The table lists the effective electron mass, band gap, mean nearest-neighbour distance and density of 10 crystals that contain magnesium, calculated with PBEsol in VASP. Band gaps calculated with PBEsol are usually smaller than measured ones.

| crystal | electron mass (mₑ) | band gap (eV) | mean nearest-neighbour distance (Å) | density (g/cm³) |
|---|---|---|---|---|
| MgZnHgTe3 (C222_1) | 0.08 | 0.83 | 2.72 | 5.848 |
| Mg3ZnC4N8 (C2) | 0.77 | 3.76 | 1.43 | 2.271 |
| MgZnCd3Te5 (Cm) | 0.09 | 1.01 | 2.73 | 5.408 |
| Mg4TiN4 (P-43m) | 2.60 | 2.33 | 2.07 | 3.006 |
| Mg7Se3S4 (R3m) | 0.23 | 2.62 | 2.48 | 2.643 |
| Mg2ZnCdHg2Te6 (Pmn2_1) | 0.06 | 0.62 | 2.74 | 5.848 |
| Na4Mg3ZnAs4 (I-42m) | 0.09 | 0.82 | 2.75 | 3.336 |
| Mg2GaAgS4 (Pmn2_1) | 0.21 | 2.16 | 2.34 | 3.380 |
| MgZn3CdTe5 (R3m) | 0.09 | 0.94 | 2.66 | 5.333 |
| Mg2GeS2O2 (Cm) | 0.29 | 1.04 | 2.01 | 3.409 |

The largest band gap in the table belongs to Mg3ZnC4N8 (3.76 eV), the smallest to Mg2ZnCdHg2Te6 (0.62 eV). The band gap mostly follows the effective electron mass. A crystal whose effective electron mass is larger usually also has a larger band gap. Mg4TiN4 goes against this tendency. Its effective electron mass is larger than that of Mg3ZnC4N8 (2.60 mₑ against 0.77 mₑ), yet its band gap is smaller (2.33 eV against 3.76 eV). Averaged over the 4 crystals that contain tellurium, the band gap is 0.85 eV. For the rest it is 2.12 eV.